**On the band gap and volume per atom of crystals that contain calcium**

Using the unnamed code with PBEsol, the band gap and volume per atom were computed for 13 crystals that contain calcium. The table below summarises the results.

| crystal | band gap (eV) | volume per atom (Å³) |
|---|---|---|
| CaPbF4 (P4/mmm) | 4.3 | 15.2 |
| Ca2GeO4 (P-3m1) | 3.6 | 13.7 |
| SrCaMg2O8 (P-1) | 3.0 | 11.4 |
| CaTiO3 (I4/mcm) | 2.4 | 11.1 |
| Ca2LiPt (R3m) | 0.0 | 26.8 |
| CaCo2P2 (I4/mmm) | 0.0 | 13.6 |
| CaLiSn (P-6m2) | 0.0 | 24.2 |
| CaPb2 (Pnma) | 0.0 | 29.8 |
| CaMgSi2Ge2 (R3m) | 0.0 | 21.0 |
| CaMg2 (P6_3/mmc) | 0.0 | 27.6 |
| Ca4InAuN2 (Amm2) | 0.0 | 20.4 |
| Ca3GeS (Pm-3m) | 0.0 | 27.9 |
| CaCuAuSn2 (P1) | 0.0 | 22.4 |

On the whole, where the band gap was larger, the volume per atom was smaller. One exception was CaPbF4, whose band gap of 4.3 eV was larger than the 2.4 eV of CaTiO3, while its volume per atom, 15.2 Å³, was larger than that of CaTiO3, 11.1 Å³. Of the crystals in the table, CaPb2 had the largest volume per atom, at 29.8 Å³, and CaTiO3 the smallest, at 11.1 Å³.